We calculated the density of states near the Fermi level and maximum atomic spin moment of 8 films with (11-20) faces with PBE. The runs were done in CP2K 2026.2. The table shows the results. Before these calculations, the structures were relaxed with PBEsol.

| crystal | crystal structure | film | DOS within 0.2 eV of the Fermi level (states/eV per atom) | max. spin moment of an atom (μB) |
|---|---|---|---|---|
| TiCrSb2(11-20) | P-3m1 | 8.1 Å | 0.607 | 3.846 |
| CoNiCu(11-20) | P3m1 | 6.2 Å | 1.048 | 2.006 |
| Co3Ge2(11-20) | P-6m2 | 3.9 Å | 1.255 | 1.291 |
| FePt(11-20) | R-3m | 5.4 Å | 0.909 | 3.222 |
| HfTiN2(11-20) | P-6m2 | 8.9 Å | 0.713 | 0.000 |
| NiCu(11-20) | WC type | 6.2 Å | 1.047 | 0.636 |
| CrSb(11-20) | NiAs type | 5.9 Å | 0.540 | 3.884 |
| SrMn2As2(11-20) | P-3m1 | 7.9 Å | 0.702 | 3.454 |

The maximum atomic spin moment is largest for CrSb(11-20) (3.884 μB) and smallest for HfTiN2(11-20) (0.000 μB). Crystals with a larger maximum atomic spin moment mostly have a lower density of states near the Fermi level. One exception is CoNiCu(11-20). It has a larger maximum atomic spin moment than HfTiN2(11-20) (2.006 μB against 0.000 μB), but a higher density of states near the Fermi level (1.048 states/eV per atom against 0.713 states/eV per atom).